# Results for crystals of space group P-6m2: elastic constant C33 and density

Using VASP 6.6.1 with rev-vdW-DF2, I obtained the elastic constant C33 and density of 8 crystals of space group P-6m2, listed in the table below.

| crystal | C33 (GPa) | density (g/cm³) |
|---|---|---|
| GaP | 17.1 | 3.588 |
| AlP | 21.8 | 2.319 |
| BAs | 24.0 | 3.888 |
| BP | 27.2 | 2.173 |
| GaTe | 28.9 | 5.344 |
| GaInTe2 | 31.3 | 5.452 |
| MoTeSe | 49.5 | 7.346 |
| WMoSe2S2 | 51.2 | 7.238 |

Crystals with a higher density tend to have a higher elastic constant C33 as well, although the trend is not without exceptions. The tendency does not hold for GaP and BP. The density of GaP is higher (3.588 g/cm³, against 2.173 g/cm³ for BP). Its elastic constant C33 is lower (17.1 GPa, against 27.2 GPa). I find a mean elastic constant C33 of 22.0 GPa for the 3 crystals that contain phosphorus, and 37.0 GPa for the rest.